For 6 crystals that contain gold, we calculated the effective electron mass and band gap with PBE+D3, using CP2K 2026.2. The results are collected in the table that follows. Unlike the other columns, the mean atomic mass requires no calculation of the crystal. The formula alone fixes it.

| crystal | electron mass (mₑ) | band gap (eV) | mean atomic mass (u) |
|---|---|---|---|
| AuBr (P4_2/ncm) | 0.566 | 1.294 | 138.44 |
| BaSrAu4O8 (I-4) | 2.522 | 1.445 | 81.49 |
| InAuCl4 (C2/m) | 0.489 | 0.750 | 75.60 |
| AuSbSeS (R3m) | 0.218 | 0.459 | 107.44 |
| AuI (P4_2/ncm) | 0.531 | 1.110 | 161.94 |
| Li2AuCl3 (P-3m1) | 0.503 | 1.354 | 52.87 |

As a rule of thumb, the effective electron mass follows the band gap here. A crystal whose band gap is larger mostly has an effective electron mass that is larger. Compare Li2AuCl3 and AuBr: the band gap is larger for Li2AuCl3 (1.354 eV, against 1.294 eV), while the effective electron mass is smaller (0.503 mₑ, against 0.566 mₑ). The largest effective electron mass belongs to BaSrAu4O8 (2.522 mₑ), while AuSbSeS has the smallest (0.218 mₑ).